**Computed formation energy and volume per atom for crystals of space group Immm**

The formation energy and volume per atom given here for 16 crystals of space group Immm are results of PET-MAD-S 1.6 calculations run in UPET. Unlike the other columns, the mean atomic mass is not calculated but taken from the formula.

| crystal | formation energy (eV/atom) | mean atomic mass (u) | volume per atom (Å³) |
|---|---|---|---|
| Hg5SeS4 | -0.0869 | 121 | 21.76 |
| Ag2PtH2 | 0.0751 | 83 | 11.90 |
| Ge5Se4S | -0.1414 | 71 | 21.92 |
| ZrTi4N5 | -1.9481 | 35 | 10.12 |
| MgZr2TiBi2 | -0.2368 | 112 | 22.75 |
| Ba3Al2In2 | -0.4512 | 99 | 36.69 |
| SnPb2S3 | -0.6089 | 105 | 26.13 |
| AgRu3 | 0.5711 | 103 | 14.87 |
| Cd5Se4S | -0.6736 | 91 | 22.37 |
| Ti2NbN3 | -1.7179 | 38 | 9.93 |
| Li9Bi2Sb | -0.6676 | 50 | 18.28 |
| Al2Cu | -0.0807 | 39 | 14.16 |
| TiNbSi2 | -0.4303 | 49 | 15.11 |
| Al4Cu | -0.0444 | 34 | 14.85 |
| Sc2AlN3 | -1.8908 | 26 | 10.35 |
| Ag2Pd | -0.0467 | 107 | 16.51 |

The volume per atom ranges from 9.93 Å³ for Ti2NbN3 to 36.69 Å³ for Ba3Al2In2. Crystals with a larger volume per atom tend to have a higher mean atomic mass.

Compared with Hg5SeS4, Ba3Al2In2 goes against the tendency. Its volume per atom is larger (36.69 Å³ against 21.76 Å³), but its mean atomic mass is lower (99 u against 121 u). Hg5SeS4 and Ge5Se4S have nearly the same volume per atom (21.76 Å³ and 21.92 Å³) but clearly different mean atomic masses (121 u and 71 u).